# Computed mean nearest-neighbour distance and ionisation energy for sheets that contain iodine

Listed below are 9 sheets that contain iodine together with their mean nearest-neighbour distance and ionisation energy. These quantities were computed at the PBEsol level, and Quantum ESPRESSO was used for all calculations.

| crystal | mean nearest-neighbour distance (Å) | ionisation energy (eV) |
|---|---|---|
| GePb3I8 | 3.1197 | 6.14 |
| NaInI4 | 2.9383 | 6.27 |
| MgI2 | 2.9095 | 6.39 |
| NaScI4 | 2.9003 | 6.09 |
| NaGaI4 | 2.8234 | 5.99 |
| NaAlI4 | 2.8045 | 5.88 |
| VI3 | 2.7132 | 5.22 |
| NbIBrO | 2.2875 | 5.52 |
| CrIO | 2.1968 | 4.57 |

The smallest mean nearest-neighbour distance is obtained for CrIO, with 2.1968 Å, and the largest for GePb3I8, with 3.1197 Å. A higher ionisation energy is generally accompanied by a larger mean nearest-neighbour distance, although the trend is not strict. This tendency does not hold for MgI2 and GePb3I8. Although MgI2 has the higher ionisation energy of the two (6.39 eV against 6.14 eV), its mean nearest-neighbour distance, 2.9095 Å, is smaller than that of GePb3I8, 3.1197 Å.